Below are 9 films with (11-20) faces. For each, minimum direct gap, electron affinity and ionisation energy were computed with PBE0@PBE in GPAW. The geometries come from an earlier relaxation with PBE.

```
crystal          crystal structure    film  minimum direct gap (eV)  electron affinity (eV)  ionisation energy (eV)
AgBiS2(11-20)                 R-3m   8.1 Å                     2.40                     3.3                     5.7
MgZnSe2(11-20)                P3m1   6.2 Å                     4.10                     2.9                     7.0
Ga3AlAs4(11-20)               P3m1   8.1 Å                     2.79                     3.3                     6.0
NaYF4(11-20)                  R-3m   7.9 Å                     9.05                     0.9                     9.9
Al2SbP(11-20)                  R3m   4.1 Å                     3.29                     3.1                     6.3
SnPbSeS(11-20)                 R3m   8.5 Å                     2.34                     3.0                     5.2
CdHgS2(11-20)                  R3m   4.2 Å                     3.18                     3.6                     6.8
Al2SbAs(11-20)                 R3m  10.6 Å                     2.25                     3.9                     5.7
SrPbCl4(11-20)                R-3m  10.0 Å                     6.00                     2.1                     8.1
```

The largest electron affinity belongs to Al2SbAs(11-20) (3.9 eV), and the smallest electron affinity to NaYF4(11-20) (0.9 eV). Electron affinity and minimum direct gap run in opposite directions, as a rule. A larger electron affinity mostly comes with a smaller minimum direct gap. Exceptions exist. Take CdHgS2(11-20): its electron affinity, 3.6 eV, is larger than that of SnPbSeS(11-20), 3.0 eV. Yet its minimum direct gap, 3.18 eV, is larger than that of SnPbSeS(11-20), 2.34 eV. Averaged over the 3 crystals that contain aluminium, the electron affinity is 3.4 eV. Over all other crystals it is 2.6 eV.